Gold-doped crystals, calculated substitution energy, change in volume per atom and density of states near the Fermi level

Calculated substitution energy, change in volume per atom and density of states near the Fermi level for 15 gold-doped crystals. Method r2SCAN, program unnamed.

| crystal | crystal structure | defect | substitution energy (eV) | change in volume (%) | DOS within 0.4 eV of the Fermi level (states/eV per atom) |
|---|---|---|---|---|---|
| Cd5HgO6 | C2/m | Au-doped, cell of 36 atoms | 3.320 | 1.71 | 0.08 |
| Co3NiSi4 | R3 | Au-doped, cell of 32 atoms | 3.115 | 2.79 | 0.35 |
| Al2NiPt | I4/mmm | Au-doped, cell of 32 atoms | 1.637 | 0.76 | 0.38 |
| VIr3 | I4/mmm | Au-doped, cell of 32 atoms | 1.202 | 0.78 | 0.72 |
| Ru | hcp | Au-doped, cell of 36 atoms | 1.201 | 0.71 | 0.77 |
| Pd2Si | P-62m | Au-doped, cell of 27 atoms | 1.170 | 0.78 | 0.17 |
| Rh2Ru5 | C2/m | Au-doped, cell of 35 atoms | 0.736 | 0.74 | 1.02 |
| AgPd2Sn | P4/mmm | Au-doped, cell of 32 atoms | 0.635 | 0.65 | 0.48 |
| AlPt3 | P4/mbm | Au-doped, cell of 32 atoms | 0.561 | 0.45 | 0.48 |
| TaPd3 | I4/mmm | Au-doped, cell of 36 atoms | 0.518 | 0.42 | 0.37 |
| Y3Pd4 | R-3 | Au-doped, cell of 28 atoms | 0.150 | 0.60 | 0.52 |
| ThNi2 | cubic Laves | Au-doped, cell of 24 atoms | 0.053 | 2.33 | 1.02 |
| Al4Ag3 | I4/mmm | Au-doped, cell of 35 atoms | −0.230 | 0.03 | 0.29 |
| ScAl | CsCl type | Au-doped, cell of 32 atoms | −0.473 | 0.52 | 0.51 |
| ZrAg | P4/nmm | Au-doped, cell of 32 atoms | −1.004 | −0.07 | 0.52 |

Where the substitution energy is higher, the change in volume per atom is mostly larger too. Exception: Au-doped Ru has the higher substitution energy (1.201 eV vs 0.053 eV for Au-doped ThNi2), but its change in volume per atom is smaller (0.71 % vs 2.33 %). 3 crystals contain silver. Their mean substitution energy is −0.200 eV, against 1.099 eV for the rest.

Reference for the defect energies is the pure elements, with which atoms are exchanged. All defects are neutral.